Distance to the site's neighbours and change in volume per atom for a set of point defects in crystals that contain tin

Here are calculated values for 12 point defects in crystals that contain tin, covering distance to the site's neighbours and change in volume per atom, obtained with MACE-MPA-0+D3(BJ) using MACE.

| crystal | crystal structure | defect | mean distance to neighbours (Å) | change in volume (%) |
|---|---|---|---|---|
| Sn2AsPCl2 | Pm | 12.5% S | 2.552 | -0.6 |
| Sr2SnS4 | Ama2 | 12.5% Cl | 2.934 | 3.2 |
| HfSn3O8 | Pmmm | V-doped, cell of 24 atoms | 1.985 | -2.0 |
| SnSiO4 | Cmmm | 3.12% N | 1.997 | 0.1 |
| GeSnO4 | Cmmm | F-doped, cell of 24 atoms | 2.150 | 2.6 |
| Ge3Sn | P3m1 | 12.5% In | 2.597 | 0.3 |
| CdSnAs2 | I-42d | 12.5% In | 2.661 | 0.2 |
| GeSn2N4 | Pm | 25% Al | 1.910 | -7.4 |
| SnS2 | CdI2 type | Hf-doped, cell of 27 atoms | 2.550 | -0.1 |
| SnSe2 | CdI2 type | Ca-doped, cell of 27 atoms | 2.871 | 0.2 |
| Sn3Se2S4 | P-3m1 | 25% I | 3.037 | 1.2 |
| SnO | Pmn2_1 | 12.5% Bi | 2.196 | -0.1 |

As a rough rule in this table, the distance to the site's neighbours is larger for crystals whose change in volume per atom is larger, although not every pair follows it. One pair that goes against the trend is F-doped GeSnO4 and CdSnAs2 with 12.5% In. The change in volume per atom is 2.6 % for F-doped GeSnO4 and 0.2 % for CdSnAs2 with 12.5% In, while the distance to the site's neighbours is 2.150 Å and 2.661 Å, so the distance to the site's neighbours of F-doped GeSnO4 is smaller despite its larger change in volume per atom. A further case that does not fit is SnSiO4 with 3.12% N compared with Sn2AsPCl2 with 12.5% S: even with the larger change in volume per atom of the two, 0.1 % against -0.6 %, SnSiO4 with 3.12% N shows a smaller distance to the site's neighbours of 1.997 Å, while Sn2AsPCl2 with 12.5% S sits at 2.552 Å.